A table of density and mean nearest-neighbour distance for crystals of space group Cmmm

Below are calculated values of the density and mean nearest-neighbour distance for 16 crystals of space group Cmmm, obtained with r2SCAN in VASP 6.6.1. Unlike the other columns, the mean atomic mass comes straight from the chemical formula and was not calculated.

```
crystal      density (g/cm³)  mean atomic mass (u)  mean nearest-neighbour distance (Å)
HfNb2Pb3O9               9.2                  75.3                                2.194
CoNi2RuSi8               5.2                  41.8                                2.317
Hf3VO8                   8.4                  59.5                                1.996
Ti2Al6CuPt3              8.6                  75.5                                2.701
ScGa2InN4                6.8                  44.4                                2.203
ZrSi3O8                  4.2                  25.3                                1.755
Co3PtSi8                 6.2                  49.7                                2.304
LaNi2Pd3                 9.5                  95.9                                2.637
TaW4Mo3                 15.5                 150.5                                2.734
AlWSe2S2                 5.8                  72.1                                2.396
Al6CuPt3Ir2             11.9                  99.6                                2.627
HfW2N                   15.9                 140.0                                2.152
Pt6Si2Ge                15.1                 144.4                                2.476
KLiTa2S6                 4.7                  60.0                                2.528
VW3O8                    9.2                  60.9                                1.953
NbMo                     9.4                  94.4                                2.768
```

The mean atomic mass and the density broadly rise together: a higher mean atomic mass usually comes with a higher density. AlWSe2S2 and Hf3VO8 run against this tendency. Although the mean atomic mass of AlWSe2S2 is higher, 72.1 u as against 59.5 u, its density (5.8 g/cm³) is lower than that of Hf3VO8 (8.4 g/cm³). AlWSe2S2 has heavier atoms than Hf3VO8, yet it is less dense. The reason is the volume per atom, 20.6 Å³ for AlWSe2S2 against 11.8 Å³ for Hf3VO8, because density is the mean atomic mass divided by that volume. The mean density is 11.6 g/cm³ among the 4 crystals that contain tungsten and 8.3 g/cm³ among those that do not. Across the table, the density ranges from 4.2 g/cm³ for ZrSi3O8 to 15.9 g/cm³ for HfW2N.